## Mean nearest-neighbour distances across crystals of space group P2_1/m

We calculate the mean nearest-neighbour distances of 10 crystals of space group P2_1/m with PBEsol in SIESTA and collect the values in the table below. The mean atomic mass does not come from the calculations. It follows from the formula. These results say nothing about whether every crystal here can actually be made. Some are known only from calculations.

| crystal | mean nearest-neighbour distance (Å) | mean atomic mass (u) |
|---|---|---|
| Li4H3BrO3 | 1.47 | 14 |
| TiTaCo2Si2 | 2.38 | 67 |
| CuAg2Sn | 2.75 | 99 |
| TiVCo2Si2 | 2.34 | 45 |
| NiPdSi2 | 2.33 | 55 |
| Cs2ZnCl4 | 2.61 | 68 |
| HfSnO4 | 2.07 | 60 |
| BaSb2 | 3.14 | 127 |
| WMoO6 | 1.82 | 47 |
| TiNbCo2Si2 | 2.38 | 52 |

- Crystals with a higher mean atomic mass mostly have a larger mean nearest-neighbour distance as well.
- Compare HfSnO4 with TiVCo2Si2: HfSnO4 has the higher mean atomic mass (60 u versus 45 u) but the smaller mean nearest-neighbour distance (2.07 Å versus 2.34 Å).
- Of all entries, BaSb2 reaches the largest mean nearest-neighbour distance (3.14 Å), while Li4H3BrO3 stays at the smallest (1.47 Å).